### Young's modulus, formation energy, elastic constant C44 and maximum zone-centre phonon frequency without LO shift of crystals of two elements

The Young's modulus, formation energy, elastic constant C44 and maximum zone-centre phonon frequency without LO shift given below for 19 crystals of two elements were obtained from PBEsol calculations performed with VASP.

```json
[
  {"crystal": "Au3Pb", "structure": "Cu3Au type", "Young's modulus (GPa)": 16.4, "formation energy (eV/atom)": 0.082, "C44 (GPa)": 5, "max. phonon at Γ, no LO shift (cm⁻¹)": 112},
  {"crystal": "HfCu", "structure": "CsCl type", "Young's modulus (GPa)": 82.5, "formation energy (eV/atom)": -0.096, "C44 (GPa)": 49, "max. phonon at Γ, no LO shift (cm⁻¹)": 148},
  {"crystal": "CaSe", "structure": "rock salt", "Young's modulus (GPa)": 85.2, "formation energy (eV/atom)": -2.044, "C44 (GPa)": 27, "max. phonon at Γ, no LO shift (cm⁻¹)": 182},
  {"crystal": "Hf3Pd5", "structure": "P4/mmm", "Young's modulus (GPa)": 154.4, "formation energy (eV/atom)": -0.805, "C44 (GPa)": 59, "max. phonon at Γ, no LO shift (cm⁻¹)": 187},
  {"crystal": "NiW3", "structure": "Fm-3m", "Young's modulus (GPa)": 117.4, "formation energy (eV/atom)": 0.263, "C44 (GPa)": 135, "max. phonon at Γ, no LO shift (cm⁻¹)": 193},
  {"crystal": "In2Ir", "structure": "I4/mcm", "Young's modulus (GPa)": 121.1, "formation energy (eV/atom)": -0.160, "C44 (GPa)": 52, "max. phonon at Γ, no LO shift (cm⁻¹)": 203},
  {"crystal": "NiGe2", "structure": "fluorite", "Young's modulus (GPa)": 94.9, "formation energy (eV/atom)": -0.232, "C44 (GPa)": 36, "max. phonon at Γ, no LO shift (cm⁻¹)": 208},
  {"crystal": "TiNi", "structure": "CsCl type", "Young's modulus (GPa)": 85.4, "formation energy (eV/atom)": -0.362, "C44 (GPa)": 52, "max. phonon at Γ, no LO shift (cm⁻¹)": 214},
  {"crystal": "Co3Pt", "structure": "Cu3Au type", "Young's modulus (GPa)": 291.7, "formation energy (eV/atom)": -0.043, "C44 (GPa)": 164, "max. phonon at Γ, no LO shift (cm⁻¹)": 222},
  {"crystal": "MgS", "structure": "rock salt", "Young's modulus (GPa)": 134.3, "formation energy (eV/atom)": -1.492, "C44 (GPa)": 54, "max. phonon at Γ, no LO shift (cm⁻¹)": 245},
  {"crystal": "NaPt2", "structure": "cubic Laves", "Young's modulus (GPa)": 195.8, "formation energy (eV/atom)": -0.289, "C44 (GPa)": 93, "max. phonon at Γ, no LO shift (cm⁻¹)": 247},
  {"crystal": "VRh", "structure": "P4/mmm", "Young's modulus (GPa)": 285.3, "formation energy (eV/atom)": -0.374, "C44 (GPa)": 136, "max. phonon at Γ, no LO shift (cm⁻¹)": 256},
  {"crystal": "NiSi", "structure": "P4/mmm", "Young's modulus (GPa)": 76.6, "formation energy (eV/atom)": -0.390, "C44 (GPa)": 12, "max. phonon at Γ, no LO shift (cm⁻¹)": 271},
  {"crystal": "HgS", "structure": "P6_3mc", "Young's modulus (GPa)": 43.3, "formation energy (eV/atom)": -0.174, "C44 (GPa)": 13, "max. phonon at Γ, no LO shift (cm⁻¹)": 284},
  {"crystal": "SrF2", "structure": "fluorite", "Young's modulus (GPa)": 89.4, "formation energy (eV/atom)": -3.964, "C44 (GPa)": 32, "max. phonon at Γ, no LO shift (cm⁻¹)": 287},
  {"crystal": "CoGe", "structure": "P2_13", "Young's modulus (GPa)": 228.5, "formation energy (eV/atom)": -0.305, "C44 (GPa)": 97, "max. phonon at Γ, no LO shift (cm⁻¹)": 300},
  {"crystal": "WSi2", "structure": "P6_222", "Young's modulus (GPa)": 385.9, "formation energy (eV/atom)": -0.381, "C44 (GPa)": 146, "max. phonon at Γ, no LO shift (cm⁻¹)": 419},
  {"crystal": "IrO2", "structure": "rutile", "Young's modulus (GPa)": 276.6, "formation energy (eV/atom)": -0.892, "C44 (GPa)": 110, "max. phonon at Γ, no LO shift (cm⁻¹)": 758},
  {"crystal": "TiO2", "structure": "P6_222", "Young's modulus (GPa)": 37.4, "formation energy (eV/atom)": -3.038, "C44 (GPa)": 8, "max. phonon at Γ, no LO shift (cm⁻¹)": 975}
]
```

The Young's modulus and the elastic constant C44 are positively correlated in this set, in that a higher Young's modulus usually goes together with a higher elastic constant C44. Hf3Pd5 and NiW3 depart from this trend: Hf3Pd5 has the higher Young's modulus (154.4 GPa against 117.4 GPa), yet its elastic constant C44 is lower (59 GPa against 135 GPa).